Calculated band gaps of crystals that contain tellurium

Calculations with r2SCANh in VASP 6.6.1 give the band gaps of the 14 crystals that contain tellurium listed in the table below. The structures used here are not relaxed with the present method but had been relaxed earlier with PBE. Unlike the other columns, the mean atomic mass is not calculated but follows from the formula alone.

```
crystal              mean atomic mass (u)  band gap (eV)
Ba2WTeO8 (I-4)                       59.5           4.58
MgCdTe2 (P-4m2)                      98.0           2.40
CsCaYTe3 (Cmcm)                     107.4           2.37
CsRbCa2Y2Te6 (C2/m)                 103.5           2.28
SiTe2 (I-42d)                        94.4           1.81
Zn2TeSe (P3m1)                       84.3           1.50
Sc2PbTe4 (Pnma)                     115.4           1.41
Cd4Te3Se (R3m)                      113.9           1.20
HgCdTe2 (P-4m2)                     142.1           0.63
SrLi4TeC (R3m)                       36.4           0.57
MgHg4Te4Se (I-4)                    141.6           0.50
Y4Sb2Te3 (P-43m)                    109.1           0.46
Hg2TeSe (P-4m2)                     151.9           0.29
HgTe (zinc blende)                  164.1           0.29
```

Crystals with a higher mean atomic mass tend to have a smaller band gap, though the rule is not without exceptions. The tendency does not hold for CsCaYTe3 and SrLi4TeC. Here the crystal with the higher mean atomic mass, CsCaYTe3 (107.4 u against 36.4 u), has the larger band gap: 2.37 eV against 0.57 eV. For CsCaYTe3 the mean atomic mass is 107.4 u, for Y4Sb2Te3 it is 109.1 u, hardly different. The band gap of the two, 2.37 eV and 0.46 eV, differs clearly. It is useful to split the table. The 4 crystals that contain mercury average 0.43 eV in band gap, while the others average 1.86 eV.